Results for crystals of three elements: bulk modulus, basal-plane lattice thermal conductivity at 300 K, Poisson's ratio and shear modulus

For 12 crystals of three elements, bulk modulus, basal-plane lattice thermal conductivity at 300 K, Poisson's ratio and shear modulus were calculated with r2SCAN using the unnamed code. The results are given below.

```
crystal   structure  bulk modulus (GPa)  basal-plane lattice thermal conductivity at 300 K (W/(m K))  Poisson's ratio  shear modulus (GPa)
MgHg4S5       I-4m2                58.7                                                          1.3           0.3771                15.70
Cd2HgS3        P3m1                59.9                                                          2.6           0.3760                16.21
CaWO4        I4_1/a                84.7                                                          3.0           0.3027                38.49
InCuSe2       P-4m2                61.8                                                          8.2           0.3326                23.31
AlInO3          R32               212.6                                                          8.9           0.3028                96.53
ScInO3          R32               183.8                                                         10.7           0.3194                75.48
ZnCdO2        P-4m2               126.8                                                         19.7           0.4069                25.18
MgSiO3          R3c               243.5                                                         20.5           0.2363               155.79
Ga3SbAs2      I-4m2                64.7                                                         26.0           0.2328                42.04
In2AsP         P3m1                62.9                                                         37.6           0.2854                31.50
Ga3As2P       I-4m2                77.3                                                         39.8           0.2300                50.89
GaAlAs2       P-4m2                74.2                                                         46.5           0.2424                46.14
```

In general, where the Poisson's ratio is higher, the basal-plane lattice thermal conductivity at 300 K is lower. The tendency does not hold for ZnCdO2 compared with CaWO4. Although the Poisson's ratio of ZnCdO2 is higher (0.4069 against 0.3027), its basal-plane lattice thermal conductivity at 300 K, 19.7 W/(m K), is higher than the 3.0 W/(m K) of CaWO4. Another exception occurs for In2AsP relative to MgSiO3. Poisson's ratio: 0.2854 for In2AsP, 0.2363 for MgSiO3, so the Poisson's ratio of In2AsP is higher. Basal-plane lattice thermal conductivity at 300 K: 37.6 W/(m K) for In2AsP, 20.5 W/(m K) for MgSiO3, so the basal-plane lattice thermal conductivity at 300 K of In2AsP is higher. Averaged over the 4 crystals that contain arsenic, the basal-plane lattice thermal conductivity at 300 K is 37.5 W/(m K). Averaged over the rest, it is 9.4 W/(m K). Basal-plane lattice thermal conductivity at 300 K ranges from 1.3 W/(m K) for MgHg4S5 to 46.5 W/(m K) for GaAlAs2.